**Table of minimum direct gaps for a set of crystals that contain rubidium**

Using VASP with HSE06, we computed the minimum direct gaps for a set of 13 crystals that contain rubidium, listed in the table that follows. We took structures that had already been relaxed with PBE. The mean atomic mass in the table is not a calculated result but follows directly from each formula.

| crystal | structure | minimum direct gap (eV) | mean atomic mass (u) |
|---|---|---|---|
| RbNaTiF6 | F-43m | 7.0 | 30.03 |
| RbKAl2Ge2O8 | P3 | 5.5 | 32.27 |
| Cs5RbBr6 | P2/m | 5.4 | 102.45 |
| RbKMn2F6 | Fm-3m | 5.4 | 34.84 |
| Rb3TiF7 | P4/mbm | 5.0 | 39.75 |
| Rb2PtF6 | P-3m1 | 4.8 | 53.33 |
| Rb3As5O9 | P31m | 4.3 | 45.59 |
| RbLuSe2 | R-3m | 3.5 | 104.59 |
| RbNbO3 | cubic perovskite | 3.0 | 45.27 |
| Rb2Te | antifluorite | 2.8 | 99.51 |
| RbAgSe | I4/mmm | 2.7 | 90.77 |
| CsRbPb2Br6 | P4/mmm | 2.4 | 111.22 |
| RbPbIBr2 | P4/mmm | 2.0 | 115.88 |

The largest minimum direct gap belongs to RbNaTiF6 and the smallest minimum direct gap to RbPbIBr2, with 7.0 eV and 2.0 eV respectively. As a rule, though not without exceptions, a crystal with a higher mean atomic mass in this table has a smaller minimum direct gap.

Not every crystal fits, though. Cs5RbBr6 has a mean atomic mass of 102.45 u against 45.27 u for RbNbO3, but its minimum direct gap, at 5.4 eV, is larger than the 3.0 eV of RbNbO3. The mean minimum direct gap is 5.5 eV among the 4 crystals that contain fluorine and 3.5 eV among the rest.